For 11 point defects in crystals that contain magnesium, the maximum shift of a host atom and maximum atomic spin moment were calculated with PBE using VASP, and the results are given below.

| crystal | crystal structure | defect | max. shift of a host atom (Å) | max. spin moment of an atom (μB) |
|---|---|---|---|---|
| MgF2 | P4_2/mnm | F vacancy, +1.5% biaxial strain in the (001) plane, cell of 23 atoms | 0.0 | 0.040 |
| Mg2AlGa3O8 | Cm | Mg-on-Ga antisite (4-fold site), cell of 28 atoms | 0.1 | 0.087 |
| MgO | rock salt | Mg vacancy, cell of 31 atoms | 0.1 | 0.150 |
| Mg4Te3S | P3m1 | H interstitial, cell of 33 atoms | 0.3 | 0.196 |
| MgHf2ZnO6 | R3 | Mg vacancy, cell of 39 atoms | 0.3 | 0.279 |
| Mg3Cd3SeS5 | P3m1 | Mg vacancy (next to 1 S and 3 Se), cell of 35 atoms | 0.1 | 0.291 |
| Mg2SeS | R3m | Mg vacancy (next to 1 S and 3 Se), cell of 31 atoms | 0.3 | 0.363 |
| MgCO3 | R-3c | Li interstitial, cell of 41 atoms | 0.4 | 0.364 |
| MgBe3O4 | Cm | Be vacancy (site 1 of 3), cell of 31 atoms | 0.3 | 0.431 |
| MgVPBr | P4/mmm | P vacancy, cell of 31 atoms | 0.5 | 2.620 |
| Mg6CdFeO8 | P4/mmm | O vacancy (next to 1 Cd, 1 Fe and 4 Mg), cell of 31 atoms | 0.7 | 3.564 |

A tendency is seen for the maximum atomic spin moment to be larger where the maximum shift of a host atom is larger. An exception to this tendency is the H interstitial in Mg4Te3S: its maximum shift of a host atom is larger than that of the Mg vacancy in Mg3Cd3SeS5 (0.3 Å against 0.1 Å), yet its maximum atomic spin moment is smaller (0.196 μB against 0.291 μB).